The table lists 16 crystals that contain antimony together with their mean nearest-neighbour distances, calculated with SevenNet-l3i5 in SevenNet 0.13.0. Unlike the other columns, the mean atomic mass is obtained from the formula and not from calculation.

```
crystal        structure  mean atomic mass (u)  mean nearest-neighbour distance (Å)
AlIn2SbN4            I-4                 54.30                                2.035
PbSb2O6            P-31m                 60.75                                2.089
Ga6Sb3As2P          P31m                 80.37                                2.488
TaSbSe5             Cmcm                 99.65                                2.573
Ta2Nb2SbAs4P3         Cm                 88.51                                2.592
GaInSbAs              Cm                 95.31                                2.615
Co3Ni3Sb2           P4mm                 74.55                                2.617
In10SbAs6P3           P1                 90.62                                2.636
Cu7Ag2Sn2Sb         P3m1                 84.98                                2.657
Ti3Sb              Pm-3n                 66.34                                2.686
Cd6Sb3As            R-3m                111.47                                2.857
Ag3Bi2SbSe6        P-3m1                111.43                                2.903
Cd3Sb2             Pn-3m                116.15                                2.986
SrCd2Sb2           P-3m1                111.19                                3.020
BaNa2CdSb2        Pmc2_1                 89.87                                3.154
La4BiSb             I4mm                147.73                                3.342
```

The mean nearest-neighbour distance ranges from 2.035 Å for AlIn2SbN4 to 3.342 Å for La4BiSb. A higher mean atomic mass goes, as a rule, with a larger mean nearest-neighbour distance. The tendency does not hold for TaSbSe5 and Ti3Sb. With a mean atomic mass of 99.65 u, TaSbSe5 exceeds Ti3Sb (66.34 u), but the mean nearest-neighbour distance of TaSbSe5, 2.573 Å, is smaller than that of Ti3Sb, 2.686 Å. The mean atomic mass hardly distinguishes Ta2Nb2SbAs4P3 from BaNa2CdSb2 (88.51 u against 89.87 u). The mean nearest-neighbour distance, however, is 2.592 Å for Ta2Nb2SbAs4P3 and 3.154 Å for BaNa2CdSb2.